Formation energy and bulk modulus calculated for crystals that contain yttrium

The formation energy and bulk modulus of 13 crystals that contain yttrium are listed in the table below. All values were calculated at the SevenNet-0 level with SevenNet 0.13.0.

| crystal | structure | formation energy (eV/atom) | bulk modulus (GPa) |
|---|---|---|---|
| Y4Br3ClO4 | I4mm | −3.025 | 21.25 |
| YAgF4 | R-3m | −3.016 | 64.93 |
| LaY4As5 | R-3m | −1.555 | 71.26 |
| CaYPS | P4/mmm | −1.814 | 72.85 |
| Y2Si3P4O3 | P-42_1m | −1.487 | 80.44 |
| LaY4P5 | R-3m | −1.624 | 82.06 |
| YNbInC | P6_3mc | −0.459 | 107.47 |
| YNbPt2 | Amm2 | −0.855 | 135.46 |
| Y3GaO6 | R3 | −3.078 | 140.85 |
| YbYAl2O6 | P-3m1 | −2.974 | 144.99 |
| YAlO3 | R3m | −3.228 | 168.59 |
| YSc4N5 | Immm | −1.884 | 195.86 |
| YScAl2N4 | Fmmm | −1.352 | 214.48 |

- Among the crystals considered, YScAl2N4 has the highest bulk modulus, at 214.48 GPa, while the lowest bulk modulus, 21.25 GPa, is obtained for Y4Br3ClO4.
- When the bulk modulus is compared with the formation energy, no clear pattern emerges.
- The formation energy of Y4Br3ClO4 and YbYAl2O6 is almost the same (−3.025 eV/atom and −2.974 eV/atom), but their bulk modulus differs clearly (21.25 GPa and 144.99 GPa).
- The mean bulk modulus amounts to 176.02 GPa for the 3 crystals that contain aluminium and to 97.24 GPa for the others.